### Calculated minimum direct gaps for a set of crystals of space group P6_3/mmc

Here we give the minimum direct gaps for 8 crystals of space group P6_3/mmc. These are calculated values, obtained with r2SCAN in Quantum ESPRESSO. The atomic positions and cell shapes had already been relaxed with PBE, not with the method used for these calculations. The mean atomic mass column needs no calculation, since it is fixed by the formula of each crystal.

| crystal | mean atomic mass (u) | minimum direct gap (eV) |
|---|---|---|
| KCl | 37.27 | 5.2 |
| BaReH9 | 30.24 | 4.3 |
| SrReH9 | 25.72 | 4.1 |
| AlN | 20.49 | 3.7 |
| Hf2SN2 | 83.41 | 2.2 |
| Zr2SN2 | 48.50 | 2.0 |
| NaS | 27.52 | 1.6 |
| Si | 28.09 | 1.1 |

Of all the crystals in the table, KCl has the largest minimum direct gap (5.2 eV) and Si has the smallest minimum direct gap (1.1 eV). Knowing the mean atomic mass of a crystal in this set tells us little about its minimum direct gap. For the other crystals the mean minimum direct gap is 3.7 eV, whereas the 3 crystals that contain sulfur average 1.9 eV.